The values in the following table, the minimum direct gaps of 10 crystals that contain chromium, were obtained from r2SCAN calculations in GPAW. The geometries were taken from an earlier relaxation with PBEsol, a method different from the one used here. The mean atomic mass listed here follows from the formula and is not an outcome of the calculations.

```
crystal             minimum direct gap (eV)  mean atomic mass (u)
K3LiCr2O8 (P-3m1)                      3.17                 25.44
CaCrO4 (I4_1/amd)                      2.53                 26.01
K3NaCr2O8 (P-3m1)                      3.26                 26.59
Mg2CrMoO8 (Amm2)                       2.86                 27.05
MgCr2O4 (I4_1/amd)                     2.57                 27.47
K3Cr2CuO8 (P-3m1)                      1.17                 29.49
K3Cr2AgO8 (P-3m1)                      2.31                 32.65
Mg2CrWO8 (Amm2)                        2.86                 34.37
CrSi2 (P6_422)                         0.79                 36.06
CrSi2 (P6_222)                         0.79                 36.06
```

The minimum direct gap and the mean atomic mass largely run against each other: a larger minimum direct gap usually comes with a lower mean atomic mass. One exception is Mg2CrWO8, which has a larger minimum direct gap than CaCrO4 (2.86 eV against 2.53 eV) but a higher mean atomic mass (34.37 u against 26.01 u).